### Computed lattice parameter c, density, band gap and volume per atom: crystals of space group Cc that contain carbon

In the table, 8 crystals of space group Cc that contain carbon are given with their lattice parameter c, density, band gap and volume per atom, which were obtained from PBE calculations in GPAW 26.7.0.

| crystal | c (Å) | density (g/cm³) | band gap (eV) | volume per atom (Å³) |
|---|---|---|---|---|
| Ge2CSO | 5.751 | 3.731 | 1.5 | 18.3 |
| GeTe4C | 6.322 | 4.982 | 0.3 | 33.1 |
| SiC2N4 | 4.879 | 3.386 | 1.6 | 7.6 |
| CO2 | 6.781 | 3.005 | 7.1 | 8.1 |
| GeSe4C | 5.849 | 4.079 | 1.2 | 27.2 |
| SiGeCSO | 5.666 | 3.079 | 2.3 | 17.3 |
| Si2CSO | 5.509 | 2.390 | 2.7 | 16.2 |
| SiC3 | 4.865 | 3.552 | 1.3 | 7.5 |

In general, the density is lower where the band gap is larger. Ge2CSO and SiC3 go against this. Although the band gap of Ge2CSO (1.5 eV) is larger than that of SiC3 (1.3 eV), a higher density is obtained for Ge2CSO: 3.731 g/cm³ against 3.552 g/cm³. Of all crystals in the table, GeTe4C has the smallest band gap (0.3 eV) and CO2 the largest (7.1 eV). Band gaps calculated with PBE are usually smaller than measured ones. It should be kept in mind that some of these crystals exist only on paper. Calculations of this kind do not establish whether they can be made.